Mean nearest-neighbour distance and density computed for crystals of space group P-6m2

Using LAMMPS at the EAM level, we obtain the mean nearest-neighbour distance and density for 13 crystals of space group P-6m2. The table below summarizes them. Unlike the other columns, the mean atomic mass requires no calculation, since the formula determines it.

| crystal | mean nearest-neighbour distance (Å) | mean atomic mass (u) | density (g/cm³) |
|---|---|---|---|
| MgPb3 | 3.33 | 161.5 | 9.47 |
| TiTa | 2.92 | 114.4 | 10.69 |
| Ag3Au | 2.87 | 130.1 | 12.68 |
| CoCuAg2 | 2.72 | 84.6 | 9.63 |
| FePd9 | 2.70 | 101.4 | 11.58 |
| TiCo2Ag | 2.68 | 68.4 | 7.90 |
| FePt9 | 2.68 | 181.2 | 20.49 |
| Cu3Pt | 2.56 | 96.4 | 12.99 |
| Co5Pd3 | 2.54 | 76.7 | 10.03 |
| CoNi2Pd | 2.52 | 70.7 | 9.66 |
| Ni5Pd | 2.51 | 66.6 | 9.41 |
| FeCo9 | 2.50 | 58.6 | 8.73 |
| FeNi9 | 2.49 | 58.4 | 8.78 |

The mean nearest-neighbour distance spans a range from 2.49 Å for FeNi9 to 3.33 Å for MgPb3. As a rule, though not without exception, the crystals with the larger mean nearest-neighbour distance also show the higher mean atomic mass. Compare TiTa with FePt9. The mean nearest-neighbour distance of TiTa is larger (2.92 Å against 2.68 Å), while its mean atomic mass is lower (114.4 u against 181.2 u). The series FeNi9 2.49 Å, FePd9 2.70 Å, FePt9 2.68 Å changes only one element, moving down its group, but the mean nearest-neighbour distance follows no single direction. A near match in mean nearest-neighbour distance between FePd9 (2.70 Å) and FePt9 (2.68 Å) does not carry over to the mean atomic mass, which is 101.4 u for the one and 181.2 u for the other.